Computed density of states near the Fermi level and mean nearest-neighbour distance of crystals of space group Amm2

This table collects calculated density of states near the Fermi level and mean nearest-neighbour distance for 14 crystals of space group Amm2. The method throughout is PBE, and the program is GPAW 26.7.0. The mean atomic mass listed here follows from the formula alone and is not an output of the calculations.

```
crystal	DOS within 0.2 eV of the Fermi level (states/eV per atom)	mean nearest-neighbour distance (Å)	mean atomic mass (u)
Ta2WMo3	0.515	2.7327	138.93
Pd2Pt4Ge3	0.264	2.5374	134.56
Au4GePbP4	0.334	2.3852	119.16
GaIn3Ag3Au	0.322	2.9171	116.85
Au4SiPbP4	0.313	2.3835	114.71
Ta2Co3Mo3	1.289	2.5850	103.32
Pd4Pt2Si3	0.209	2.4687	100.01
HfTiGe2	0.476	2.6641	92.90
W2Si3Ge	0.128	2.6291	87.43
Mo2SiGe3	0.192	2.6618	72.98
TiTaAl3Ag	0.471	2.7562	69.61
V2Pd4Si3	0.532	2.4655	67.98
Li2Ta2P3Cl3	0.373	2.5359	57.51
Al3SiB5	0.183	1.9727	18.12
```

Of the crystals listed, GaIn3Ag3Au has the largest mean nearest-neighbour distance, at 2.9171 Å, and Al3SiB5 has the smallest mean nearest-neighbour distance, at 1.9727 Å. Sorting the table by the density of states near the Fermi level leaves the mean nearest-neighbour distance without any clear pattern.